Crystals of space group Im-3m: lattice parameter a, elastic constant C12 and shear modulus

This table gives calculated lattice parameter a, elastic constant C12 and shear modulus for 7 crystals of space group Im-3m. The calculations used PBE and were run in the unnamed plane-wave code.

<table>
<tr><th>crystal</th><th>a (Å)</th><th>C12 (GPa)</th><th>shear modulus (GPa)</th></tr>
<tr><td>Ta4Co7Ge6</td><td>7.729</td><td>151</td><td>87.47</td></tr>
<tr><td>Y3Mg4Sc</td><td>7.512</td><td>37</td><td>21.83</td></tr>
<tr><td>Y3ScHg4</td><td>7.365</td><td>56</td><td>26.98</td></tr>
<tr><td>In7Mo</td><td>7.299</td><td>46</td><td>9.49</td></tr>
<tr><td>Y3ScAu4</td><td>7.120</td><td>76</td><td>28.55</td></tr>
<tr><td>Y3ScRh4</td><td>6.771</td><td>97</td><td>34.16</td></tr>
<tr><td>InMo7</td><td>6.392</td><td>191</td><td>86.94</td></tr>
</table>

There is a clear tendency here. Where the elastic constant C12 is higher, the shear modulus is usually higher too. Compare In7Mo and Y3Mg4Sc. The elastic constant C12 is 46 GPa for In7Mo and 37 GPa for Y3Mg4Sc, so In7Mo has the higher elastic constant C12. Still, its shear modulus of 9.49 GPa is lower than the 21.83 GPa of Y3Mg4Sc. Of all entries, Ta4Co7Ge6 has the highest shear modulus (87.47 GPa) and In7Mo the lowest shear modulus (9.49 GPa). Crystals that contain yttrium (4 of them) average 27.88 GPa in shear modulus, against 61.30 GPa for the remainder.